**Crystals that contain oxygen: net spin moment per atom outside the frozen 4f shells, volume per atom and formation energy**

For 7 crystals that contain oxygen, I ran PBE+U calculations in VASP 6.6.1 and collected the net spin moment per atom outside the frozen 4f shells, volume per atom and formation energy in the table below. Unlike the other columns, the mean atomic mass comes from the formula, not from the calculations.

| crystal | structure | net moment per atom, without frozen 4f (μB) | volume per atom (Å³) | mean atomic mass (u) | formation energy (eV/atom) |
|---|---|---|---|---|---|
| SmGd3Al4O12 | Pm | 1.1 | 10.7 | 46.10 | -3.69 |
| LaSm3Cr4O12 | Pm | 0.0 | 11.9 | 49.50 | -3.18 |
| LaDyFe2O6 | Pmc2_1 | 0.0 | 12.0 | 50.91 | -2.88 |
| CaSmCoO4 | Cmc2_1 | 0.0 | 11.9 | 44.77 | -2.78 |
| Ba2Nd2Fe4O11 | Cmmm | 0.0 | 13.1 | 50.66 | -2.59 |
| BaSmMn4O7 | P1 | 0.1 | 15.1 | 47.65 | -2.49 |
| Ba2ErNi3O8 | P4/mmm | 0.2 | 12.7 | 53.29 | -2.12 |

The extremes of the formation energy are Ba2ErNi3O8 at -2.12 eV/atom and SmGd3Al4O12 at -3.69 eV/atom. There is a tendency for the formation energy to be higher where the volume per atom is larger. The trend breaks for LaDyFe2O6 and CaSmCoO4. Although LaDyFe2O6 has the larger volume per atom of the two (12.0 Å³ and 11.9 Å³), its formation energy is lower, at -2.88 eV/atom against -2.78 eV/atom. Averaged over the 3 entries that contain barium, the formation energy is -2.40 eV/atom. The remaining crystals average -3.13 eV/atom.